The table lists the effective electron mass and band gap of 7 crystals of three elements, calculated with HISS in the unnamed plane-wave code. The structures used here had been relaxed with HSE06+D3 in a previous step.

```
crystal         electron mass (mₑ)  band gap (eV)
CaCl2O4 (Ccce)                0.78           5.50
YSiTe3 (P-31m)                0.42           1.78
TeH27C17 (P-1)                3.87           2.96
FeC5O5 (C2/c)                 3.35           5.43
SeCO (R3m)                    1.32           5.73
H4SeC7 (Pbca)                 2.47           3.63
H27C17S (P-1)                 3.80           3.84
```

For these crystals, the effective electron mass and the band gap appear unrelated. The largest effective electron mass belongs to TeH27C17 (3.87 mₑ). The smallest belongs to YSiTe3 (0.42 mₑ).